### Calculated maximum shift of a host atom, outward shift of the neighbours and gap between filled and empty levels of germanium vacancies in crystals that contain oxygen

Calculations with PBE in GPAW gave the maximum shift of a host atom, outward shift of the neighbours and gap between filled and empty levels shown here. The table contains 7 germanium vacancies in crystals that contain oxygen.

| crystal | crystal structure | defect | max. shift of a host atom (Å) | mean outward shift of neighbours (Å) | gap between filled and empty levels (eV) |
|---|---|---|---|---|---|
| GeO2 | P3_121 | Ge vacancy, cell of 26 atoms | 0.63 | −0.2 | 0.274 |
| SiGeO4 | Cc | Ge vacancy (site 1 of 2), cell of 23 atoms | 0.58 | −0.3 | 0.495 |
| ZnCdGe2O6 | R3 | Ge vacancy (site 1 of 2), cell of 39 atoms | 0.53 | 0.3 | 0.000 |
| Mg2GeSnO6 | R3 | Ge vacancy, cell of 39 atoms | 0.30 | 0.2 | 0.000 |
| GeSnO4 | Cmmm | Ge vacancy, cell of 23 atoms | 0.25 | 0.2 | 0.000 |
| Ge2N2O | Cmc2_1 | Ge vacancy, cell of 29 atoms | 0.24 | 0.0 | 0.322 |
| ZrHfGe2O8 | I-4 | Ge vacancy (site 1 of 2), cell of 23 atoms | 0.20 | 0.2 | 0.346 |

A larger gap between filled and empty levels tends to go with a smaller outward shift of the neighbours. The rule does not hold for every pair. Against the trend, the outward shift of the neighbours of the Ge vacancy in ZrHfGe2O8 is larger than that of the Ge vacancy in GeO2, at 0.2 Å against −0.2 Å. This holds although the gap between filled and empty levels of the Ge vacancy in ZrHfGe2O8 is larger, at 0.346 eV against 0.274 eV.